The values of mean nearest-neighbour distance and lattice parameter c in this table are calculated, not measured. They come from PBE runs in CP2K for 11 crystals of space group P1 that contain nitrogen.

```
crystal       mean nearest-neighbour distance (Å)  c (Å)
In6Sb2As2PN                                2.4911   7.50
TiSi2GeN4O2                                1.7135   5.53
Si3GeSeN4O                                 1.7824   5.61
ZrHf3SiCN2                                 2.1898   7.46
HfSi2GeN4O2                                1.7253   5.63
HfSiGe2N4O2                                1.7702   5.74
Ti2SiGeN4O2                                1.7575   5.72
Y2AlGa2InN6                                2.0124   6.04
Zn4Si2GeSnN8                               1.8589   6.49
ZrSi2GeN4O2                                1.7251   5.64
Si2GePbN4O2                                1.7478   5.61
```

Crystals with a larger lattice parameter c mostly have a larger mean nearest-neighbour distance as well. The tendency has exceptions. ZrSi2GeN4O2 and Si3GeSeN4O do not fit the tendency. The lattice parameter c is 5.64 Å for ZrSi2GeN4O2 and 5.61 Å for Si3GeSeN4O. The mean nearest-neighbour distance is 1.7251 Å for ZrSi2GeN4O2 and 1.7824 Å for Si3GeSeN4O, so the mean nearest-neighbour distance of ZrSi2GeN4O2 is smaller. The mean lattice parameter c is 5.75 Å for the 8 crystals that contain germanium. It is 7.00 Å for the remaining ones.